### Lattice parameter b and mean nearest-neighbour distance of crystals of space group P2_1/m that contain oxygen

For 7 crystals of space group P2_1/m that contain oxygen, we calculated the lattice parameter b and mean nearest-neighbour distance. The calculations used PBE and were carried out in CP2K. The calculations did not produce the mean atomic mass. It follows from the formula of each crystal.

```
crystal  b (Å)  mean nearest-neighbour distance (Å)  mean atomic mass (u)
HfSnO4   3.530                               2.0596                  60.2
ZrNbO4   3.592                               2.0546                  41.4
ZrSiO4   3.639                               1.7496                  30.6
HfGeO4   3.710                               1.8756                  52.5
ZrGeO4   3.734                               1.8624                  38.0
LaHO2    3.975                               1.6981                  43.0
RbHO     4.264                               1.5941                  34.2
```

The lattice parameter b and the mean nearest-neighbour distance mostly pull in opposite directions. A larger lattice parameter b usually comes with a smaller mean nearest-neighbour distance. HfGeO4 and ZrSiO4 go against this tendency. HfGeO4 has the larger lattice parameter b, 3.710 Å against 3.639 Å. Yet its mean nearest-neighbour distance is larger, 1.8756 Å against 1.7496 Å. The mean lattice parameter b comes to 3.655 Å for the 3 crystals that contain zirconium. It comes to 3.870 Å for all the others.